# Computed band gaps for crystals of space group Cmm2 that contain oxygen

For 7 crystals of space group Cmm2 that contain oxygen, the band gaps come from calculations with HSEsol in the unnamed code. The table collects them. All structures come from an earlier relaxation with PBEsol. The mean atomic mass comes from the formula, not from the calculations.

| crystal | mean atomic mass (u) | band gap (eV) |
|---|---|---|
| Nb2VWO8 | 46 | 0.0 |
| TiNb2VO8 | 34 | 0.0 |
| TaNb2VO8 | 45 | 0.0 |
| Ti2SiSnO8 | 31 | 3.3 |
| SiGe2SnO8 | 35 | 3.6 |
| Zr2SiSnO8 | 38 | 4.5 |
| Hf2SiSnO8 | 53 | 4.6 |

- Consider the series Ti2SiSnO8 3.3 eV, Zr2SiSnO8 4.5 eV, Hf2SiSnO8 4.6 eV. One element moves down its group, and the band gap goes up each time.
- In this table, the band gap and the mean atomic mass show no clear relation.
- The 3 crystals that contain niobium have a mean band gap of 0.0 eV. The others have a mean of 4.0 eV.